Using VASP and PBE, we calculated the effective hole mass, density and mean nearest-neighbour distance for 13 crystals of 5 elements, and the table shows the results.

```
crystal,structure,hole mass (mₑ),density (g/cm³),mean nearest-neighbour distance (Å)
Ge8Sn4Te8Se3S,P3m1,0.1,5.746,2.8260
Mg2Zn2TeSe2S,P-42_1m,0.4,4.008,2.4857
Zn2BeCdTe2Se2,Cmm2,0.3,5.268,2.4571
ZnBe2Cd4HgSe8,Cm,0.2,5.524,2.4427
Ba4ZrHf3S2O10,P4mm,0.6,7.004,2.3146
Y4Sc2GaInN8,Pm,0.6,5.876,2.3135
ScAlGaBP4,P1,0.8,2.973,2.2063
LiLaZrHfO6,I-4,1.2,6.320,2.1663
CaZrHfPbO6,R3m,1.7,7.001,2.1129
Y3ScZrHfO10,Cm,1.8,5.043,2.1115
Li2AgAuPd2O4,Pmm2,0.4,7.692,2.0717
Li2TaNbGe2O10,P2_1/m,2.6,4.879,1.8174
ZrHfTiSiO8,I-4m2,4.5,5.566,1.7941
```

Of all the crystals here, ZrHfTiSiO8 has the largest effective hole mass (4.5 mₑ) and Ge8Sn4Te8Se3S the smallest (0.1 mₑ). Crystals with a larger effective hole mass tend to have a smaller mean nearest-neighbour distance, though not in every case. Not every crystal fits. ScAlGaBP4 has an effective hole mass of 0.8 mₑ and Li2AgAuPd2O4 one of 0.4 mₑ, so the effective hole mass of ScAlGaBP4 is larger. Yet the mean nearest-neighbour distance of ScAlGaBP4 is larger: 2.2063 Å against 2.0717 Å. Likewise, Mg2Zn2TeSe2S has a larger effective hole mass than ZnBe2Cd4HgSe8 (0.4 mₑ and 0.2 mₑ respectively), yet its mean nearest-neighbour distance is larger: 2.4857 Å, compared with 2.4427 Å for ZnBe2Cd4HgSe8. The 7 crystals that contain oxygen have a mean effective hole mass of 1.8 mₑ, compared with 0.4 mₑ for the rest.

Whether all of these crystals can be made remains an open question that calculations of this kind do not answer, and some exist only on paper.